The table lists the maximum gap near the Fermi level, substitution energy and change in volume per atom of 14 bromine-doped crystals, calculated with PBE in VASP.

```
crystal     crystal structure                      defect  max. gap near the Fermi level (eV)  substitution energy (eV)  change in volume (%)
NaCl                rock salt  Br-doped, cell of 32 atoms                               4.863                      0.43                   1.2
LaCl3                  P6_3/m  Br-doped, cell of 24 atoms                               3.600                      0.47                   1.0
Na3Ag2Cl5                R-3m  Br-doped, cell of 30 atoms                               2.629                      0.41                   1.2
Mg2SeS                   P3m1  Br-doped, cell of 32 atoms                               2.494                      1.66                   1.9
ZnS                  wurtzite  Br-doped, cell of 36 atoms                               1.963                      1.92                   2.9
MgZnSeS                  Pmm2  Br-doped, cell of 32 atoms                               1.863                      1.24                   2.2
KNaLi2Se2                P4mm  Br-doped, cell of 24 atoms                               1.851                      0.92                   6.2
LuBi2ClO4              P4/mmm  Br-doped, cell of 32 atoms                               1.483                      0.30                   1.0
MgZnSe2                  P3m1  Br-doped, cell of 36 atoms                               1.248                      1.32                   2.1
Zn3Se2S                  P3m1  Br-doped, cell of 24 atoms                               1.179                      1.34                   3.3
Zn4TeS3                 P-43m  Br-doped, cell of 32 atoms                               1.133                      0.43                   0.2
Zn2CdSeS2                Imm2  Br-doped, cell of 30 atoms                               1.113                      1.00                   2.3
ZnCdSeS            I2_12_12_1  Br-doped, cell of 32 atoms                               0.923                      0.91                   3.1
Ge2SnTe2Se               P3m1  Br-doped, cell of 24 atoms                               0.529                      0.47                   1.8
```

The change in volume per atom of Br-doped KNaLi2Se2, 6.2 %, is the largest in the table, and that of Br-doped Zn4TeS3, 0.2 %, is the smallest. On the whole, the substitution energy rises with the change in volume per atom, though not in every case. An exception is Br-doped KNaLi2Se2: its change in volume per atom is larger than that of Br-doped Mg2SeS (6.2 % against 1.9 %), yet its substitution energy is lower (0.92 eV against 1.66 eV). A mean change in volume per atom of 2.9 % holds for the 8 crystals that contain selenium, and one of 1.2 % for the others. Each defect is neutral, and its energy refers to exchange of atoms with the pure elements.